Films with (010) faces that contain silicon: work function and surface energy

The 15 films with (010) faces that contain silicon in the table below are compared by their work function and surface energy, which were computed with CP2K at the PBE level.

| crystal | crystal structure | film | work function (eV) | surface energy (J/m²) |
|---|---|---|---|---|
| TiSi(010) | Cmmm | 16.7 Å | 3.5 | 1.2 |
| PdSi(010) | Pnma | 8.7 Å | 4.7 | 1.3 |
| TiPdSi2(010) | P2_1/m | 5.3 Å | 4.4 | 1.4 |
| ZrPtSi2(010) | Pmn2_1 | 11.6 Å | 3.6 | 1.8 |
| CoPdSi2(010) | P2_1/m | 8.2 Å | 4.5 | 1.8 |
| NiPtSi2(010) | Pmn2_1 | 5.4 Å | 5.1 | 1.8 |
| PtIrSi2(010) | P2_1/m | 7.2 Å | 4.9 | 1.9 |
| MoSiGe(010) | P2_1/m | 6.8 Å | 4.7 | 1.9 |
| HfTiSi4(010) | Amm2 | 7.2 Å | 4.6 | 2.0 |
| PdWSi(010) | Pnma | 7.3 Å | 4.7 | 2.0 |
| WMoSi3Ge(010) | Amm2 | 9.2 Å | 4.4 | 2.1 |
| NbWSi4(010) | Cmmm | 4.0 Å | 4.6 | 2.2 |
| ZrPtSi(010) | Pnma | 5.9 Å | 4.4 | 2.3 |
| HfTiSi2(010) | Pmc2_1 | 15.4 Å | 4.0 | 2.4 |
| VW3Si8(010) | Immm | 11.8 Å | 4.5 | 2.5 |

Comparing the surface energy with the work function, no clear relation between the two can be seen for these crystals. The work function ranges from 3.5 eV for TiSi(010), which has the smallest work function, up to 5.1 eV for NiPtSi2(010), which has the largest work function.